For 6 point defects in crystals that contain aluminium, the maximum shift of a host atom and defect formation energy were calculated with r2SCAN in GPAW 26.7.0 and collected in the table below.

```json
[
  {"crystal": "AlGaCu", "crystal structure": "half-Heusler", "defect": "Cu-on-Ga antisite, cell of 24 atoms", "max. shift of a host atom (Å)": 0.07, "defect formation energy (eV)": 0.6},
  {"crystal": "AlIn2SbP2", "crystal structure": "P-3m1", "defect": "In vacancy, cell of 23 atoms", "max. shift of a host atom (Å)": 0.43, "defect formation energy (eV)": 0.6},
  {"crystal": "CaAl2", "crystal structure": "cubic Laves", "defect": "Al-on-Ca antisite, cell of 24 atoms", "max. shift of a host atom (Å)": 0.11, "defect formation energy (eV)": 0.8},
  {"crystal": "AlGaInAs3", "crystal structure": "P3m1", "defect": "As-on-In antisite, cell of 24 atoms", "max. shift of a host atom (Å)": 0.14, "defect formation energy (eV)": 1.9},
  {"crystal": "AlF3", "crystal structure": "ReO3 type", "defect": "H interstitial, cell of 33 atoms", "max. shift of a host atom (Å)": 0.01, "defect formation energy (eV)": 2.4},
  {"crystal": "Ga3AlAs4", "crystal structure": "P3m1", "defect": "As vacancy (site 4 of 4), cell of 31 atoms", "max. shift of a host atom (Å)": 0.32, "defect formation energy (eV)": 3.5}
]
```

The table showed no evident trend linking the defect formation energy to the maximum shift of a host atom. Defect energies were computed for neutral defects, with atoms exchanged with the pure elements.